The table lists the calculated formation energy, density and volume per atom of 9 crystals that contain iridium, obtained with PET-OMat-S in UPET 0.3.1. Mean atomic masses are obtained from the formulas alone and are not results of the calculations. These results say nothing about whether each crystal can be made, and some of them have only been proposed on paper.

| crystal | structure | formation energy (eV/atom) | density (g/cm³) | mean atomic mass (u) | volume per atom (Å³) |
|---|---|---|---|---|---|
| Ni2IrSi2Ge | Pm | -0.38 | 9.3 | 73.07 | 13.044 |
| Co2Pd2IrSi5 | P4mm | -0.30 | 8.7 | 66.34 | 12.682 |
| PtIrGe | half-Heusler | -0.27 | 15.5 | 153.31 | 16.444 |
| La2In8Ir | P4/mmm | -0.45 | 8.1 | 126.24 | 25.785 |
| IrSn | NiAs type | -0.23 | 13.0 | 155.47 | 19.911 |
| CoIr2Si6 | Immm | -0.47 | 7.7 | 67.99 | 14.728 |
| VIr4W3 | Imm2 | -0.24 | 18.9 | 171.42 | 15.049 |
| Ga6CuIr | P-6m2 | -0.09 | 8.3 | 84.26 | 16.855 |
| Pt2Ir2WMo3 | Pmm2 | -0.33 | 17.0 | 155.79 | 15.180 |

VIr4W3 has the highest density in the table (18.9 g/cm³), and CoIr2Si6 has the lowest density (7.7 g/cm³). In general, the density is higher for crystals whose mean atomic mass is higher.

One exception is La2In8Ir, whose mean atomic mass (126.24 u) is higher than that of Ni2IrSi2Ge (73.07 u) while its density (8.1 g/cm³) is lower than that of Ni2IrSi2Ge (9.3 g/cm³). With a volume per atom of 25.785 Å³ against 13.044 Å³ for Ni2IrSi2Ge, La2In8Ir has the lower density even though its atoms are heavier. The mean density is 8.6 g/cm³ for the 3 crystals that contain silicon and 13.5 g/cm³ for the others.